Crystals of two elements: band gaps

The entries in the table are the band gaps of 9 crystals of two elements, computed with PBE in FLEUR. The crystal structures used here had been relaxed beforehand with r2SCAN+D3(BJ). The mean atomic mass in the table is not a result of the calculations but follows directly from the chemical formula.

| crystal | structure | mean atomic mass (u) | band gap (eV) |
|---|---|---|---|
| SnO | P4/nmm | 67 | 0.000 |
| ZrCl4 | P2/c | 47 | 3.553 |
| HfCl4 | P2/c | 64 | 3.959 |
| PbO | P4/nmm | 112 | 1.248 |
| In2S3 | R-3m | 65 | 0.680 |
| SrO | P4/nmm | 52 | 3.468 |
| WS2 | R3m | 83 | 1.041 |
| YCl3 | C2/m | 49 | 4.528 |
| In2Te3 | R-3m | 122 | 0.000 |

HfCl4 and In2S3 have nearly the same mean atomic mass (64 u and 65 u), but clearly different values of band gap, 3.959 eV and 0.680 eV. Crystals with a higher mean atomic mass tend to have a smaller band gap, although the trend is not without exceptions. PbO and SnO show that the rule can fail. The mean atomic mass is higher for PbO (112 u) than for SnO (67 u), whereas the band gap is larger for PbO (1.248 eV) than for SnO (0.000 eV). The 3 crystals that contain chlorine have a mean band gap of 4.013 eV, compared with 1.073 eV for the rest.